## Defect formation energy and density of states near the Fermi level of point defects in crystals that contain copper

The following table gathers the defect formation energy and density of states near the Fermi level of 13 point defects in crystals that contain copper. All values come from calculations with PBEsol, carried out in GPAW 26.7.0.

```
crystal      crystal structure                                                                   defect  defect formation energy (eV)  DOS within 0.4 eV of the Fermi level (states/eV per atom)
Al2CuSiN4                P-6m2                                      Al-on-Cu antisite, cell of 32 atoms                        -3.995                                                      0.113
NiCuSi            half-Heusler                                             Cu vacancy, cell of 23 atoms                        -0.761                                                      0.455
MgCu4Sn                  F-43m                                         H interstitial, cell of 25 atoms                         0.435                                                      0.159
CoNiCu4                   R-3m                                      Co-on-Ni antisite, cell of 24 atoms                         0.746                                                      1.120
Al3CuIrMo3                P3m1  Cu-on-Al antisite (next to 3 Al, 3 Cu, 1 Ir and 4 Mo), cell of 32 atoms                         0.820                                                      0.590
AlCu                    P2_1/m                       Al-on-Cu antisite (12-fold site), cell of 32 atoms                         0.963                                                      0.244
MgCuPI                    Pmm2                                       Cu-on-P antisite, cell of 32 atoms                         1.137                                                      0.377
Al3Cu3AgPt5               P2/m                     Cu vacancy (next to 4 Al and 8 Pt), cell of 23 atoms                         1.176                                                      0.242
AlCuTe2                   R-3m                                      Al-on-Te antisite, cell of 28 atoms                         1.407                                                      0.330
CuS                   P6_3/mmc                                S vacancy (4-fold site), cell of 35 atoms                         1.528                                                      0.427
Al3Cu2Ir                  Cmmm                                             Ir vacancy, cell of 23 atoms                         1.615                                                      0.242
KCu4Se3                 P4/mmm                                         N interstitial, cell of 33 atoms                         2.029                                                      0.387
TiCu4As2P2              P4/mmm                                      As-on-Ti antisite, cell of 36 atoms                         3.710                                                      0.512
```

Of the crystals in the table, the As-on-Ti antisite in TiCu4As2P2 has the highest defect formation energy, 3.710 eV, and the Al-on-Cu antisite in Al2CuSiN4 the lowest, -3.995 eV. Setting the density of states near the Fermi level beside the defect formation energy, we see no recognizable trend in the values of this table.